Calculated lattice parameter a, density of states near the Fermi level and density for crystals with the cubic Laves structure

Below are the lattice parameter a, density of states near the Fermi level and density of 12 crystals with the cubic Laves structure, all calculated with WC in Quantum ESPRESSO.

| crystal | a (Å) | DOS within 0.2 eV of the Fermi level (states/eV per atom) | density (g/cm³) |
|---|---|---|---|
| TaV2 | 7.063 | 1.50 | 10.7 |
| TaNb2 | 7.589 | 0.78 | 11.1 |
| ZrMo2 | 7.543 | 0.53 | 8.8 |
| HfZn2 | 7.230 | 1.16 | 10.9 |
| CaPt2 | 7.618 | 0.72 | 12.9 |
| ZrCo2 | 6.809 | 1.22 | 8.8 |
| TaZn2 | 7.006 | 0.38 | 12.0 |
| ZrNb2 | 7.779 | 1.79 | 7.8 |
| ZrW2 | 7.592 | 0.44 | 13.9 |
| ZrZn2 | 7.275 | 1.23 | 7.7 |
| ZrV2 | 7.268 | 1.85 | 6.7 |
| CaAl2 | 7.943 | 0.47 | 2.5 |

- I can't see any clear relation between the density of states near the Fermi level and the lattice parameter a in this table.
- The largest lattice parameter a belongs to CaAl2 (7.943 Å), while ZrCo2 has the smallest (6.809 Å).
- The 3 crystals that contain zinc have a mean lattice parameter a of 7.170 Å, and the others one of 7.467 Å.